### Crystals that contain oxygen: band gaps

This log entry collects the band gaps of 8 crystals that contain oxygen, calculated at the mBJ level in VASP 6.6.1. The geometries used here come from an earlier relaxation with HSE06. Unlike the other columns, the mean atomic mass was not obtained from the calculations. It follows from the formula.

| crystal | band gap (eV) | mean atomic mass (u) |
|---|---|---|
| Ca2HfTiO6 (P4/mmm) | 2.8 | 40.3 |
| SnO2 (rutile) | 3.1 | 50.2 |
| ZrTiO4 (I-4m2) | 3.2 | 33.8 |
| SrSnO3 (Imma) | 3.5 | 50.9 |
| SrZrO3 (I4/mcm) | 4.6 | 45.4 |
| ZnGa2O4 (spinel) | 4.6 | 38.4 |
| ZrO2 (Pbcn) | 5.3 | 41.1 |
| Y2O3 (R-3c) | 6.1 | 45.2 |

For this set, band gap shows no obvious dependence on mean atomic mass. Y2O3 has the largest band gap of the set, 6.1 eV, while the smallest band gap is that of Ca2HfTiO6, 2.8 eV. Similar mean atomic mass does not mean similar band gap here. SrZrO3 (45.4 u) and Y2O3 (45.2 u) reach 4.6 eV and 6.1 eV respectively.